The band gaps of crystals that contain strontium

For 8 crystals that contain strontium, the table gives the band gaps as calculated with G0W0@PBE. The calculations were run in VASP. The calculations start from structures that were relaxed earlier with r2SCAN. No calculation is involved in the mean atomic mass, which is obtained from the formula.

| crystal | structure | band gap (eV) | mean atomic mass (u) |
|---|---|---|---|
| SrTe | rock salt | 2.88 | 108 |
| SrSe | rock salt | 3.58 | 83 |
| SrS | rock salt | 3.98 | 60 |
| SrCaS2 | P4/mmm | 4.11 | 48 |
| SrO | rock salt | 4.94 | 52 |
| Sr2ZrO4 | I4/mmm | 4.97 | 47 |
| SrHfO3 | cubic perovskite | 5.43 | 63 |
| Sr2H3NO6 | P-62m | 6.38 | 24 |

The largest band gap in the table belongs to Sr2H3NO6 (6.38 eV), and the smallest to SrTe (2.88 eV). As a general tendency, the mean atomic mass and the band gap move in opposite directions: crystals whose mean atomic mass is higher usually have a smaller band gap. One exception is SrHfO3 compared with SrCaS2: its mean atomic mass is higher, 63 u against 48 u, but its band gap of 5.43 eV is larger than the 4.11 eV of SrCaS2. If only the 4 crystals that contain oxygen are considered, the mean band gap is 5.43 eV. The remaining crystals give a mean of 3.64 eV. A steady fall in the band gap is seen in the series SrO 4.94 eV, SrS 3.98 eV, SrSe 3.58 eV, SrTe 2.88 eV, where one element is replaced by the next one down its group.